For 11 films with (311) faces, the surface energy and mean nearest-neighbour distance given below were calculated with PET-OMAD-S using UPET.

| crystal | crystal structure | film | surface energy (J/m²) | mean nearest-neighbour distance (Å) |
|---|---|---|---|---|
| SrB6(311) | Pm-3m | 6.3 Å | 2.300 | 1.84 |
| W(311) | bcc | 4.8 Å | 3.831 | 2.48 |
| Al2Pt(311) | antifluorite | 10.7 Å | 1.823 | 2.48 |
| Ru(311) | fcc | 13.5 Å | 3.289 | 2.59 |
| Rh(311) | fcc | 12.5 Å | 2.661 | 2.61 |
| Nb(311) | bcc | 5.0 Å | 2.558 | 2.66 |
| Pd(311) | fcc | 10.5 Å | 1.833 | 2.67 |
| LiCd(311) | Fd-3m | 7.8 Å | 0.804 | 2.74 |
| Al(311) | fcc | 10.9 Å | 1.108 | 2.78 |
| In(311) | fcc | 9.7 Å | 0.455 | 3.15 |
| Sr(311) | bcc | 5.1 Å | 0.364 | 3.98 |

The surface energy and the mean nearest-neighbour distance tend to move in opposite directions: a higher surface energy usually means a smaller mean nearest-neighbour distance. Ru(311) and SrB6(311) go against this tendency: Ru(311) has the higher surface energy (3.289 J/m² against 2.300 J/m²), yet its mean nearest-neighbour distance, 2.59 Å, is larger than that of SrB6(311), 1.84 Å. The largest mean nearest-neighbour distance belongs to Sr(311), at 3.98 Å. The smallest belongs to SrB6(311), at 1.84 Å.